### Elastic constant C44, elastic constant C11, lattice parameter a and elastic constant C13 for a set of crystals of space group P3m1 that contain nitrogen

The values of elastic constant C44, elastic constant C11, lattice parameter a and elastic constant C13 below were calculated, not measured. They cover 13 crystals of space group P3m1 that contain nitrogen and were obtained with PBE in SIESTA.

| crystal | C44 (GPa) | C11 (GPa) | a (Å) | C13 (GPa) |
|---|---|---|---|---|
| YScAlN3 | 119.7 | 353 | 3.22 | 88 |
| YScN2 | 102.6 | 179 | 3.87 | 92 |
| ZnSiN2 | 63.4 | 268 | 3.08 | 76 |
| MgGeN2 | 51.5 | 218 | 3.27 | 53 |
| MgSnN2 | 49.5 | 189 | 3.48 | 62 |
| AlGaPN | 49.4 | 151 | 3.56 | 52 |
| AlIn3N4 | 49.2 | 203 | 3.49 | 79 |
| ScInN2 | 45.3 | 207 | 3.58 | 90 |
| MgZnNF | 39.8 | 129 | 3.52 | 61 |
| HfCuN2 | 36.8 | 319 | 3.26 | 103 |
| MgHgNF | 23.3 | 88 | 3.56 | 45 |
| MgCdNF | 21.1 | 99 | 3.58 | 47 |
| MgGeSbN | 9.7 | 110 | 3.87 | 19 |

In the series MgZnNF 3.52 Å, MgCdNF 3.58 Å, MgHgNF 3.56 Å, one element moves down a group. The lattice parameter a does not change in one direction throughout. Sorting by the elastic constant C11 roughly sorts the crystals by the lattice parameter a in reverse. The tendency does not hold for YScN2 and MgHgNF. YScN2 has a higher elastic constant C11 (179 GPa vs. 88 GPa). Its lattice parameter a is nonetheless larger (3.87 Å vs. 3.56 Å). ScInN2 and MgZnNF are another exception. ScInN2 has the higher elastic constant C11, at 207 GPa against 129 GPa. Yet its lattice parameter a is larger, at 3.58 Å against 3.52 Å. The calculations say nothing about whether each crystal can be made. Some are only known on paper.